The table below lists the elastic constant C11, elastic constant C44 and longitudinal speed of sound of 14 crystals that contain titanium, all calculated with PET-MAD-S 1.6 in UPET.

\begin{tabular}{lrrrr}
\hline
crystal & structure & C11 (GPa) & C44 (GPa) & longitudinal speed of sound (km/s) \\
\hline
Cs2TiAg2Te4 & P4\_2/mcm & 37.87 & 11.21 & 2.530 \\
KTiS2 & P-3m1 & 107.30 & 34.64 & 6.007 \\
TiAl2Rh & P-6m2 & 165.97 & 74.52 & 5.952 \\
TiPdSn & half-Heusler & 175.51 & 59.75 & 4.950 \\
Ti4GeC3 & P-43m & 178.20 & 14.32 & 6.285 \\
TiTaGe2 & P4mm & 198.82 & 22.74 & 4.649 \\
Ti4InSbC2 & P-6m2 & 236.52 & 83.79 & 6.185 \\
Ti2RuMo & P4/mmm & 298.78 & 51.50 & 5.652 \\
TiNb2Si2 & P4/mbm & 305.89 & 113.02 & 7.067 \\
MgTiO3 & R-3 & 320.90 & 83.54 & 8.608 \\
TiPtMo2 & P4\_2/mmc & 349.23 & 61.78 & 5.127 \\
TiNbB2 & P4/mmm & 355.18 & 105.22 & 8.031 \\
HfTi2N3 & I4/mmm & 443.09 & 111.22 & 7.185 \\
HfTi2C3 & I4/mmm & 454.42 & 158.90 & 7.653 \\
\hline
\end{tabular}

- MgTiO3 has the highest longitudinal speed of sound here, 8.608 km/s, while Cs2TiAg2Te4 has the lowest longitudinal speed of sound, 2.530 km/s.
- On the whole, the elastic constant C44 goes up with the longitudinal speed of sound: where the longitudinal speed of sound is higher, the elastic constant C44 tends to be higher too.
- Not every pair fits. Ti4GeC3 has a longitudinal speed of sound of 6.285 km/s and TiPtMo2 one of 5.127 km/s, so the longitudinal speed of sound of Ti4GeC3 is higher, but the elastic constant C44 of Ti4GeC3 is lower: 14.32 GPa, compared with 61.78 GPa for TiPtMo2.
- Compare Ti4GeC3 and Ti4InSbC2. Their longitudinal speeds of sound are close, at 6.285 km/s and 6.185 km/s, while the elastic constant C44 is 14.32 GPa for Ti4GeC3 and 83.79 GPa for Ti4InSbC2.